Maximum atomic spin moment, formation energy and mean nearest-neighbour distance computed for crystals that contain iron

What follows is a table of maximum atomic spin moment, formation energy and mean nearest-neighbour distance for 8 crystals that contain iron, computed with PBEsol in SIESTA. The mean atomic mass is not a result of the calculations. It follows directly from the formula.

| crystal | max. spin moment of an atom (μB) | formation energy (eV/atom) | mean atomic mass (u) | mean nearest-neighbour distance (Å) |
|---|---|---|---|---|
| SrFePbBi (I4/mmm) | 2.49 | −0.10 | 140 | 2.9857 |
| Zn5FeTe6 (P3m1) | 3.43 | −0.12 | 96 | 2.6415 |
| FePd (P4/mmm) | 2.96 | −0.05 | 81 | 2.6454 |
| Fe2Co3Pd3 (P4mm) | 2.95 | −0.01 | 76 | 2.5076 |
| TaFePb2O6 (Pmm2) | 3.42 | −2.00 | 75 | 2.0953 |
| Fe2Ni (CdI2 type) | 2.48 | 0.05 | 57 | 2.4208 |
| FeSbO4 (I-4m2) | 3.78 | −1.24 | 40 | 2.0149 |
| FeNiB2 (P2_1/c) | 0.27 | −0.44 | 34 | 1.9523 |

As a rough guide, the crystals whose mean nearest-neighbour distance is larger are mostly also the ones whose mean atomic mass is higher. Compare FePd with Zn5FeTe6: the mean nearest-neighbour distance is 2.6454 Å for FePd and 2.6415 Å for Zn5FeTe6, so FePd has the larger mean nearest-neighbour distance. Even so, its mean atomic mass of 81 u is lower than the 96 u of Zn5FeTe6. The mean nearest-neighbour distance is largest for SrFePbBi (2.9857 Å) and smallest for FeNiB2 (1.9523 Å).